Calculations with PET-MAD-S 1.6 in UPET 0.3.1 gave the volume per atom and elastic constant C11 of 10 crystals that contain boron, which are listed here.

```
crystal    structure  volume per atom (Å³)  C11 (GPa)
AlB2PN2        I-4m2                   9.4     430.16
CaB6           Pm-3m                  10.1     380.15
ThLaRu6B4     P6/mmm                  13.6     372.84
B5SbAsP3         R3m                  13.3     332.91
LaRu3B2       P6/mmm                  13.6     311.34
VGe2B            R3m                  13.9     184.13
LuRuB          P-62m                  14.0     181.29
Al2BSbP2        P3m1                  19.9     162.05
ScBS3           R-3c                  19.3     148.29
In2BAs2N        P3m1                  18.8     113.37
```

At 430.16 GPa, the elastic constant C11 of AlB2PN2 is the highest in the set. That of In2BAs2N, 113.37 GPa, is the lowest. In most cases, a larger volume per atom goes with a lower elastic constant C11. Al2BSbP2 and In2BAs2N run against this tendency: Al2BSbP2 has the larger volume per atom (19.9 Å³ against 18.8 Å³), yet its elastic constant C11 is higher (162.05 GPa against 113.37 GPa).